### Table of density and volume per atom for crystals that contain germanium

Below are 11 crystals that contain germanium with their density and volume per atom. The values come from calculations with PBEsol, run in VASP 6.6.1. Unlike the other values, the mean atomic mass follows directly from the formula.

| crystal | structure | mean atomic mass (u) | density (g/cm³) | volume per atom (Å³) |
|---|---|---|---|---|
| NaGe2N3 | Cmc2_1 | 35.05 | 4.756 | 12.2 |
| Cu4Hg2GeSnO8 | Amm2 | 60.92 | 7.686 | 13.2 |
| Ge2SnO3 | P4/mmm | 51.99 | 6.465 | 13.4 |
| TiIrGe2 | Pmn2_1 | 96.34 | 10.102 | 15.8 |
| Si3Ge5 | P1 | 55.93 | 4.731 | 19.6 |
| Ge2Sn5C3 | P3m1 | 77.48 | 6.370 | 20.2 |
| Ga2GeS | I-42d | 61.03 | 4.628 | 21.9 |
| SiGe3 | P-3m1 | 61.49 | 4.648 | 22.0 |
| SiGe4 | Imma | 63.72 | 4.774 | 22.2 |
| NbGe2Sn | P-4m2 | 89.22 | 5.508 | 26.9 |
| SiGeSn2Te8 | P-42m | 113.24 | 6.000 | 31.3 |

At 31.3 Å³, the volume per atom of SiGeSn2Te8 is the largest here. The volume per atom of NaGe2N3, 12.2 Å³, is the smallest. The mean atomic mass and the volume per atom tend to go together. A higher mean atomic mass usually comes with a larger volume per atom. Compare TiIrGe2 and SiGe3. The mean atomic mass is higher for TiIrGe2 (96.34 u) than for SiGe3 (61.49 u). The volume per atom is smaller for TiIrGe2 (15.8 Å³) than for SiGe3 (22.0 Å³).